The table below lists the maximum atomic spin moment, density of states near the Fermi level and degree of spin polarisation near the Fermi level of 8 crystals of four elements, all calculated with AM05 in VASP. The crystal structures used here had previously been relaxed with r2SCAN.

| crystal | structure | max. spin moment of an atom (μB) | DOS within 0.2 eV of the Fermi level (states/eV per atom) | degree of spin polarisation (%) |
|---|---|---|---|---|
| ZrVSiC | R3m | 0.270 | 0.8 | 4.8 |
| HfVSiC | R3m | 0.331 | 0.8 | 5.4 |
| Sr2RuSnO6 | P4/mmm | 0.684 | 0.5 | 10.4 |
| Ca2LiRuO6 | I4/m | 0.394 | 0.5 | 32.9 |
| La2AlFeSe6 | Fm-3m | 2.679 | 0.8 | 42.1 |
| BaSrCo2O6 | P4/mmm | 1.896 | 0.7 | 74.3 |
| La2MnAlSe6 | Fm-3m | 3.507 | 0.2 | 75.8 |
| BaSrCo2O6 | P-6m2 | 0.791 | 0.5 | 96.1 |

The degrees of spin polarisation near the Fermi level range from 4.8 % for ZrVSiC to 96.1 % for BaSrCo2O6 (P-6m2). Taken as a whole, the entries with a higher degree of spin polarisation near the Fermi level also show a larger maximum atomic spin moment in most cases. One departure concerns BaSrCo2O6 (P-6m2) and La2AlFeSe6. The degree of spin polarisation near the Fermi level is 96.1 % for BaSrCo2O6 (P-6m2) and 42.1 % for La2AlFeSe6, while the maximum atomic spin moment is 0.791 μB and 2.679 μB respectively, so the maximum atomic spin moment of BaSrCo2O6 (P-6m2) is smaller despite the higher degree of spin polarisation near the Fermi level.

Calculations of this kind do not show whether all of these crystals can be made, and some of them exist only on paper.